Minimum direct gap and effective hole mass for crystals that contain gallium

The table lists the minimum direct gap and effective hole mass of 11 crystals that contain gallium, calculated with SCAN in GPAW 26.7.0. Structures: relaxed with PBE before these calculations. The mean atomic mass is not a calculated result. It follows from the formula.

```
crystal    structure  minimum direct gap (eV)  hole mass (mₑ)  mean atomic mass (u)
Al5GaN6         P31m                      4.2           0.643                 24.06
Al3GaS6           R3                      2.5           0.668                 34.30
Sc2GaInO6         R3                      3.6           1.835                 37.04
AlGaInN3          Cm                      1.6           0.518                 42.26
AlGa2AsP2       P3m1                      1.5           0.201                 50.55
Al3GaAs3P         Cm                      1.8           0.240                 50.80
Ga4AsP3           Cm                      1.6           0.183                 55.84
AlGa2SbP2      I-4m2                      0.7           0.170                 58.36
GaIn3S6           R3                      0.8           0.702                 60.65
Ga3AlAs4          Pm                      0.7           0.122                 66.98
Ga8As7P           Cm                      0.6           0.087                 69.58
```

A larger effective hole mass mostly goes with a larger minimum direct gap in this table. One case against the trend: for GaIn3S6 the effective hole mass is 0.702 mₑ and the minimum direct gap is 0.8 eV, for Al3GaAs3P the effective hole mass is 0.240 mₑ and the minimum direct gap is 1.8 eV. The larger effective hole mass here comes with the smaller minimum direct gap. The 3 crystals that contain indium have a mean effective hole mass of 1.018 mₑ, the others one of 0.289 mₑ. Sc2GaInO6 has the largest effective hole mass in the table (1.835 mₑ), and Ga8As7P has the smallest effective hole mass (0.087 mₑ). Calculations of this kind say nothing about synthesis. Some of the crystals listed exist only on paper.